None of the values in this table are measured. The band gaps of these 13 crystals of space group P4/mmm that contain oxygen come from r2SCAN calculations carried out in the unnamed plane-wave code. Before these calculations, the structures had been relaxed with PBEsol, which is not the method used for the values here. Unlike the other columns, the mean atomic mass needs no calculation, since the formula alone fixes it.

```
crystal     band gap (eV)  mean atomic mass (u)
Sr2NbRuO6            0.00                    47
Ba2CrNiO6            0.00                    48
Ba2VMnO6             0.00                    48
Ru2SnPb3O9           0.00                    72
Sr3Fe2CuO6           0.00                    45
NbRu2PbO6            0.00                    60
WMoO6                0.19                    47
BaCaTi2O6            2.27                    37
LiMg6GaO8            3.34                    22
BaCaZr2O6            3.85                    46
Ba3ZrHf2O9           3.93                    67
Ca3ZrHf2O9           4.10                    47
BaCaHf2O6            4.27                    63
```

The mean atomic mass and the band gap of these crystals do not follow each other in any clear way.

Keep in mind that such calculations say nothing about whether every one of these crystals can actually be made, and some are known only on paper.